The table lists the calculated mean nearest-neighbour distance and isotopically pure lattice thermal conductivity at 300 K of 9 crystals that contain magnesium. All values were obtained with PET-OMAD-S in UPET 0.3.1.

| crystal | structure | mean nearest-neighbour distance (Å) | lattice thermal conductivity at 300 K, single isotopes (W/(m K)) |
|---|---|---|---|
| MgSe | NiAs type | 2.73 | 4.76 |
| MgCdTe2 | I-42d | 2.79 | 4.63 |
| CaMg3O4 | Pm-3m | 2.20 | 13.07 |
| Mg2Zn2TeS3 | P3m1 | 2.42 | 4.91 |
| MgS2 | Pa-3 | 2.26 | 9.69 |
| MgCd3O4 | P-4m2 | 2.12 | 10.63 |
| MgZnO2 | Pmmn | 2.11 | 10.17 |
| Mg3ZnO4 | R-3m | 2.11 | 11.03 |
| MgAl2GeN4 | I-4 | 1.91 | 90.97 |

The isotopically pure lattice thermal conductivity at 300 K ranges from 4.63 W/(m K) for MgCdTe2 to 90.97 W/(m K) for MgAl2GeN4. As a tendency, the crystals with the higher isotopically pure lattice thermal conductivities at 300 K have the smaller mean nearest-neighbour distances. Compared with MgZnO2, CaMg3O4 has a higher isotopically pure lattice thermal conductivity at 300 K (13.07 W/(m K) against 10.17 W/(m K)) but a mean nearest-neighbour distance that is larger (2.20 Å against 2.11 Å). This pair runs against the tendency.